Computed volume per atom, density and minimum direct gap, crystals of space group R3m

Scope: 10 crystals of space group R3m. Quantities: volume per atom, density and minimum direct gap. Method: PBEsol, run in SIESTA 5.4.2. Unlike the other columns, the mean atomic mass is fixed by the formula alone.

```
crystal    mean atomic mass (u)  volume per atom (Å³)  density (g/cm³)  minimum direct gap (eV)
AlBN2                      16.5                  8.23             3.32                    3.837
MgSiN2                     20.1                 10.99             3.04                    1.440
MgO                        20.2                 12.10             2.77                    3.277
WSiSn2O8                   48.1                 27.21             2.94                    1.873
MgZn4CdS6                  49.2                 21.11             3.87                    1.752
MgSe                       51.6                 26.68             3.21                    2.618
AlIn3P4                    61.9                 24.49             4.20                    1.063
ZrZnSb2                   100.0                 31.18             5.33                    0.961
HfZnSb2                   121.8                 30.78             6.57                    1.142
Cd3HgTe4                  131.0                 33.71             6.46                    0.408
```

Sorting by mean atomic mass shows a tendency: a higher mean atomic mass is usually paired with a larger volume per atom. AlIn3P4 departs from the tendency relative to WSiSn2O8: a higher mean atomic mass (61.9 u against 48.1 u) with a smaller volume per atom (24.49 Å³ against 27.21 Å³). For the 4 crystals that contain magnesium, the mean volume per atom is 17.72 Å³, compared with 25.93 Å³ for the others.